Calculated band gap, density, effective hole mass and effective electron mass of crystals that contain indium

This table covers 6 crystals that contain indium. The band gap, density, effective hole mass and effective electron mass shown for each were calculated with LDA, with CP2K 2026.2 as the code.

| crystal | structure | band gap (eV) | density (g/cm³) | hole mass (mₑ) | electron mass (mₑ) |
|---|---|---|---|---|---|
| In2BN3 | P3m1 | 0.5 | 6.5 | 0.198 | 0.1 |
| Al3GaIn2N6 | P31m | 1.6 | 5.4 | 0.509 | 0.2 |
| Sc3InSe3S3 | R3m | 1.0 | 4.4 | 0.565 | 0.6 |
| GaIn2P3 | Cm | 0.6 | 4.7 | 0.135 | 0.1 |
| Al4GaInP6 | P3m1 | 1.0 | 3.2 | 0.357 | 0.3 |
| In3Se2S | Cm | 0.3 | 5.4 | 0.112 | 0.1 |

The largest band gap in the table belongs to Al3GaIn2N6 (1.6 eV), and the smallest to In3Se2S (0.3 eV). There is a tendency for a larger band gap to come with a larger effective hole mass, with some exceptions. One exception is Al3GaIn2N6 compared with Sc3InSe3S3: Al3GaIn2N6 has the larger band gap of the two (1.6 eV against 1.0 eV), yet its effective hole mass is smaller (0.509 mₑ against 0.565 mₑ).